**Table: formation energy, density and mean nearest-neighbour distance of crystals that contain copper**

Here are formation energy, density and mean nearest-neighbour distance for 7 crystals that contain copper. None of these are measured. They were calculated with PET-MAD-S 1.6 in UPET.

\begin{tabular}{lrrrr}
\hline
crystal & structure & formation energy (eV/atom) & density (g/cm³) & mean nearest-neighbour distance (Å) \\
\hline
TiCu & R-3m & 0.1184 & 6.58 & 2.7004 \\
NaCu4Sb2 & R-3m & -0.1107 & 6.58 & 2.6455 \\
NbCu2Ir & P4/mmm & -0.0622 & 12.15 & 2.6190 \\
ZnCdCu4Ge2Te8 & C2 & -0.2313 & 5.92 & 2.5939 \\
Cu2HgSnSe4 & I-42m & -0.3325 & 6.39 & 2.4746 \\
Al2CuAuS4 & I-4 & -0.8548 & 4.69 & 2.3005 \\
CuSbF4 & Cmmm & -1.8394 & 4.84 & 2.1573 \\
\hline
\end{tabular}

Mean nearest-neighbour distance and formation energy tend to go together. Where the mean nearest-neighbour distance is larger, the formation energy is usually higher too. Compare NaCu4Sb2 with NbCu2Ir. NaCu4Sb2 has the larger mean nearest-neighbour distance: 2.6455 Å against 2.6190 Å. Its formation energy is lower, though: −0.1107 eV/atom against −0.0622 eV/atom. TiCu has the highest formation energy, at 0.1184 eV/atom. CuSbF4 has the lowest, at −1.8394 eV/atom. A caveat: calculations of this kind cannot tell us if every crystal here can be made. Some are known only on paper.